A comparison of volume per atom and density among crystals of two elements

This section collects the volume per atom and density of 9 crystals of two elements. Every value was obtained from SCAN calculations carried out in ABACUS 3.10.1.

| crystal | structure | volume per atom (Å³) | density (g/cm³) |
|---|---|---|---|
| LiF | rock salt | 7.8 | 2.8 |
| SiO2 | R32 | 16.5 | 2.0 |
| ZnS | wurtzite | 19.6 | 4.1 |
| NaCl | rock salt | 21.8 | 2.2 |
| InP | zinc blende | 25.5 | 4.7 |
| MnSe | zinc blende | 26.2 | 4.2 |
| CuI | zinc blende | 26.8 | 5.9 |
| GaSb | zinc blende | 27.3 | 5.8 |
| CdTe | zinc blende | 34.2 | 5.8 |

Among all entries, the highest density is found for CuI and the lowest density for SiO2, with values of 5.9 g/cm³ and 2.0 g/cm³ respectively. On the whole, the volume per atom follows the density, with crystals of higher density mostly showing a larger volume per atom. Comparing CuI with CdTe shows a departure from the tendency: CuI has the higher density (5.9 g/cm³ versus 5.8 g/cm³) but the smaller volume per atom (26.8 Å³ versus 34.2 Å³). A crystal's density equals the mean mass of its atoms divided by the volume each atom occupies. When mass is given in u and volume in Å³, a factor of 1.6605 converts the quotient to g/cm³.